Effective electron mass and band gap calculated for crystals of three elements

We consider 11 crystals of three elements. Their effective electron mass and band gap were calculated at the LDA level with Quantum ESPRESSO and are listed in the table. The calculations start from structures that had been relaxed with PBEsol. The column for the mean atomic mass is derived from the formula rather than from the calculations.

```json
[
  {"crystal": "In2IBr (Amm2)", "electron mass (mₑ)": 0.2, "band gap (eV)": 0.78, "mean atomic mass (u)": 109.11},
  {"crystal": "ZnSiN2 (R3m)", "electron mass (mₑ)": 0.2, "band gap (eV)": 0.80, "mean atomic mass (u)": 30.37},
  {"crystal": "Al5As3P2 (R3m)", "electron mass (mₑ)": 0.3, "band gap (eV)": 1.26, "mean atomic mass (u)": 42.16},
  {"crystal": "LiAlC (P6_3/mmc)", "electron mass (mₑ)": 0.3, "band gap (eV)": 1.93, "mean atomic mass (u)": 15.31},
  {"crystal": "Li9P2N (R-3m)", "electron mass (mₑ)": 0.4, "band gap (eV)": 0.94, "mean atomic mass (u)": 11.53},
  {"crystal": "SrHfO3 (R3m)", "electron mass (mₑ)": 0.5, "band gap (eV)": 3.76, "mean atomic mass (u)": 62.82},
  {"crystal": "Si5PbN8 (Pm)", "electron mass (mₑ)": 0.6, "band gap (eV)": 1.55, "mean atomic mass (u)": 32.83},
  {"crystal": "CuScO2 (R-3m)", "electron mass (mₑ)": 0.7, "band gap (eV)": 2.17, "mean atomic mass (u)": 35.12},
  {"crystal": "AlCuO2 (P6_3/mmc)", "electron mass (mₑ)": 0.7, "band gap (eV)": 2.00, "mean atomic mass (u)": 30.63},
  {"crystal": "TiSi2N4 (R3m)", "electron mass (mₑ)": 0.8, "band gap (eV)": 1.54, "mean atomic mass (u)": 22.87},
  {"crystal": "ZrSi2N4 (R3m)", "electron mass (mₑ)": 0.8, "band gap (eV)": 2.17, "mean atomic mass (u)": 29.06}
]
```

In general, the band gap is larger where the effective electron mass is larger, with some exceptions. Compared with SrHfO3, TiSi2N4 has a larger effective electron mass (0.8 mₑ versus 0.5 mₑ) but a band gap that is smaller (1.54 eV versus 3.76 eV), contrary to the general tendency. Among these crystals, SrHfO3 has the largest band gap, 3.76 eV, and In2IBr the smallest, 0.78 eV.